## A look at surface energy, mean nearest-neighbour distance and band gap in films that contain phosphorus

For 10 films that contain phosphorus, the surface energy, mean nearest-neighbour distance and band gap shown below come from calculations with LDA, run in GPAW 26.7.0.

| crystal | crystal structure | film | surface energy (J/m²) | mean nearest-neighbour distance (Å) | band gap (eV) |
|---|---|---|---|---|---|
| Nb2AsP(100) | Imm2 | 10.0 Å | 2.826 | 2.4687 | 0.0 |
| LiZrSiP(100) | P4/nmm | 7.1 Å | 2.104 | 2.4266 | 0.0 |
| CuPN2(110) | I-42d | 4.6 Å | 1.955 | 1.6624 | 1.6 |
| GaP(110) | zinc blende | 5.8 Å | 1.036 | 2.3373 | 0.3 |
| Ga3AsP2(010) | Imm2 | 17.5 Å | 0.977 | 2.3578 | 0.8 |
| Al3As2P(100) | I-4m2 | 7.9 Å | 0.951 | 2.3740 | 1.1 |
| AlP(11-20) | NiAs type | 7.2 Å | 0.934 | 2.4345 | 0.0 |
| Ba2PCl(11-20) | R-3m | 9.1 Å | 0.679 | 3.0154 | 1.0 |
| B6AsP2N3(10-10) | P31m | 4.3 Å | 0.671 | 1.5860 | 0.0 |
| In3SbAsP(100) | Imm2 | 6.5 Å | 0.658 | 2.5978 | 0.0 |

Whatever connection there may be between mean nearest-neighbour distance and band gap, it does not show up in these numbers. With a mean nearest-neighbour distance of 2.3373 Å against 2.3740 Å, GaP(110) and Al3As2P(100) are close in that respect. Their band gaps are not, at 0.3 eV and 1.1 eV.